### Calculated volume per atom, density and maximum zone-centre phonon frequency without LO shift for crystals of space group P3m1

This table gives calculated volume per atom, density and maximum zone-centre phonon frequency without LO shift for 11 crystals of space group P3m1. All values come from PET-MAD-S 1.6 calculations that we run in UPET 0.3.1.

```
crystal      volume per atom (Å³)  density (g/cm³)  max. phonon at Γ, no LO shift (cm⁻¹)
MoSi3C4                    10.943             4.33                                838.11
ZrCdN2                     13.864             6.94                                633.96
AlGa5As2N4                 14.534             5.54                                742.38
SiSnC                      17.299             5.08                                737.98
ScGaAsN                    18.168             4.65                                526.54
Li6AlSn5                   20.095             4.56                                334.42
Si7Ge                      20.490             2.73                                500.32
Al6AsP5                    20.908             2.59                                482.17
Zn3TeSeS                   23.501             5.12                                308.43
K3BiSbCl9                  32.689             2.78                                310.89
Mg2Zn3PbTe6                32.755             5.14                                281.22
```

Of all the crystals here, Mg2Zn3PbTe6 shows the largest volume per atom, at 32.755 Å³, while MoSi3C4 shows the smallest volume per atom, at 10.943 Å³. The maximum zone-centre phonon frequency without LO shift and the volume per atom mostly move in opposite directions: a higher maximum zone-centre phonon frequency without LO shift usually comes with a smaller volume per atom.

The trend breaks for AlGa5As2N4 and ZrCdN2. Although the maximum zone-centre phonon frequency without LO shift of AlGa5As2N4 is higher (742.38 cm⁻¹, compared with 633.96 cm⁻¹ for ZrCdN2), the volume per atom of AlGa5As2N4 is larger (14.534 Å³, compared with 13.864 Å³). Zn3TeSeS and K3BiSbCl9 have nearly the same maximum zone-centre phonon frequency without LO shift (308.43 cm⁻¹ and 310.89 cm⁻¹), but their volumes per atom differ clearly (23.501 Å³ and 32.689 Å³). If we split the table, the 3 crystals that contain nitrogen reach a mean volume per atom of 15.522 Å³, and the rest reach 22.335 Å³.